We calculated the effective electron mass and minimum direct gap of 12 crystals that contain oxygen with SCAN, using VASP, and collected the results in the table below. Relaxation of the structures was done separately, with PBEsol. No calculation was needed for the mean atomic mass. It is fixed by each formula.

```
crystal	mean atomic mass (u)	electron mass (mₑ)	minimum direct gap (eV)
CaHf2PbO6 (P4/mmm)	70	0.70	3.4
TaSbN2O (Fmmm)	69	0.20	0.4
YNbPb2O6 (Fm-3m)	69	0.29	2.6
Sr2MoPbO6 (Fm-3m)	57	1.72	0.7
SrZrCO (P3m1)	52	0.80	1.9
KLaSn2O6 (P4/mmm)	51	0.23	2.7
La2ScAlO6 (Fm-3m)	45	0.58	3.7
HfGe3O8 (P2)	44	0.34	3.2
YAlO3 (Cm)	33	0.42	4.3
Li4TeSeO8 (Amm2)	26	0.72	3.0
Mg2SiO4 (P-3m1)	20	0.41	5.5
CaLi2SiO4 (I-42m)	18	0.50	6.6
```

Sorting by mean atomic mass leaves the effective electron mass scattered without a visible pattern. Of all entries, Sr2MoPbO6 has the largest effective electron mass (1.72 mₑ) and TaSbN2O the smallest effective electron mass (0.20 mₑ). In the table, 3 crystals contain lead. Their mean effective electron mass is 0.90 mₑ, compared with 0.47 mₑ for the rest.